A table of minimum direct gap, electron affinity and ionisation energy for films with (110) faces

Each row is one of 16 films with (110) faces, and the columns give its minimum direct gap, electron affinity and ionisation energy as calculated with WC using GPAW. The crystal structures were relaxed beforehand with another method, PBE.

```
crystal	crystal structure	film	minimum direct gap (eV)	electron affinity (eV)	ionisation energy (eV)
InSb(110)	zinc blende	14.1 Å	0.378	4.172	4.6
InAs(110)	zinc blende	10.9 Å	0.532	4.337	4.9
GaAs(110)	zinc blende	16.3 Å	0.710	4.134	4.8
ZnSe2(110)	Pa-3	6.7 Å	0.718	4.350	5.0
GaP(110)	zinc blende	5.8 Å	0.818	4.945	5.4
Pb2SeS(110)	P4/mmm	12.2 Å	1.039	3.512	4.6
CdSe(110)	zinc blende	11.0 Å	1.170	4.549	5.7
SnS2(110)	Fd-3m	5.3 Å	1.185	4.861	6.0
BP(110)	zinc blende	9.6 Å	1.480	4.920	5.4
GaN(110)	–	8 Å, Ga at the surface	1.564	4.358	5.8
SiO2(110)	C222_1	13.2 Å	1.630	4.897	6.5
ZnTe(110)	zinc blende	6.6 Å	1.817	3.546	5.3
PbS(110)	rock salt	4.2 Å	1.891	2.986	4.7
ZrHfO4(110)	I4_1/a	7.2 Å	3.631	2.421	6.0
CaSO4(110)	F-43m	9.1 Å	4.204	2.440	6.6
K2BrCl(110)	P4/mmm	13.1 Å	4.601	1.515	6.1
```

Averaged over the 3 crystals that contain oxygen, the ionisation energy is 6.4 eV. The remaining crystals average 5.3 eV. Compare the minimum direct gap and ionisation energy columns: a larger minimum direct gap tends to go with a higher ionisation energy. An exception is PbS(110): its minimum direct gap is larger than that of CdSe(110) (1.891 eV against 1.170 eV), yet its ionisation energy is lower (4.7 eV against 5.7 eV).